Below are effective hole mass, effective electron mass and minimum direct gap for 7 crystals of 5 elements. The values come from PBE calculations run in SIESTA. The crystal structures were relaxed beforehand with LDA. The formula alone gives the mean atomic mass. It is not an output of the calculations.

```
crystal	mean atomic mass (u)	hole mass (mₑ)	electron mass (mₑ)	minimum direct gap (eV)
LuNbSiGeO8 (I-4m2)	41.38	4.6	2.304	3.21
YNbSiGeO8 (I-4m2)	34.21	2.7	2.342	3.18
ScNbSiGeO8 (I-4m2)	30.55	2.9	2.250	3.46
HfSiGePbO8 (P-1)	51.20	1.7	0.352	1.29
NbAlSiGeO8 (I-4m2)	29.05	2.2	1.633	3.79
NaLiTaVO6 (R3)	35.78	2.6	2.424	2.27
ZrHfSiGeO8 (P-1)	41.54	1.7	0.437	1.46
```

Of all entries, NbAlSiGeO8 shows the largest minimum direct gap (3.79 eV) and HfSiGePbO8 the smallest (1.29 eV). Mean atomic mass and minimum direct gap tend to move in opposite directions. A higher mean atomic mass usually comes with a smaller minimum direct gap.

Against the trend, LuNbSiGeO8 has a higher mean atomic mass than YNbSiGeO8, 41.38 u against 34.21 u, and a minimum direct gap that is larger, 3.21 eV against 3.18 eV. Split the table into the 4 crystals that contain niobium and the rest. The mean minimum direct gap is 3.41 eV in the first group and 1.67 eV in the second.